## Crystals that contain sodium compared by band gap, electronic permittivity and minimum optical phonon frequency

Values of band gap, electronic permittivity and minimum optical phonon frequency were computed with PBEsol in the unnamed plane-wave code for 7 crystals that contain sodium. They are listed below. Values of the mean atomic mass follow from the composition and were not obtained from the calculations.

| crystal | structure | band gap (eV) | electronic relative permittivity | min. optical phonon at Γ (cm⁻¹) | mean atomic mass (u) |
|---|---|---|---|---|---|
| KNaAl2Te4 | I422 | 1.44 | 7.269 | 48.44 | 78 |
| NaTi2BiO6 | R3 | 2.71 | 6.667 | 101.14 | 42 |
| Na3Y3Se5S | Cm | 1.78 | 6.074 | 80.52 | 64 |
| Na2BeSnS4 | I-4 | 2.29 | 5.031 | 85.84 | 38 |
| BaNa2SiS4 | I-42m | 2.84 | 4.411 | 75.59 | 42 |
| Na4AgBr2F3 | Immm | 1.56 | 2.822 | −96.89 | 42 |
| Na2BrF | R-3m | 3.01 | 2.586 | 95.06 | 36 |

The highest minimum optical phonon frequency in the table is that of NaTi2BiO6, 101.14 cm⁻¹, and the lowest is that of Na4AgBr2F3, −96.89 cm⁻¹. A higher minimum optical phonon frequency usually goes together with a larger band gap in this table. One exception is Na2BeSnS4. Its minimum optical phonon frequency is higher than that of BaNa2SiS4 (85.84 cm⁻¹ against 75.59 cm⁻¹), but its band gap, 2.29 eV, is smaller than that of BaNa2SiS4, 2.84 eV.

A negative number in the column of phonon frequencies stands for an imaginary frequency. Such a frequency means that this form of the structure is not stable.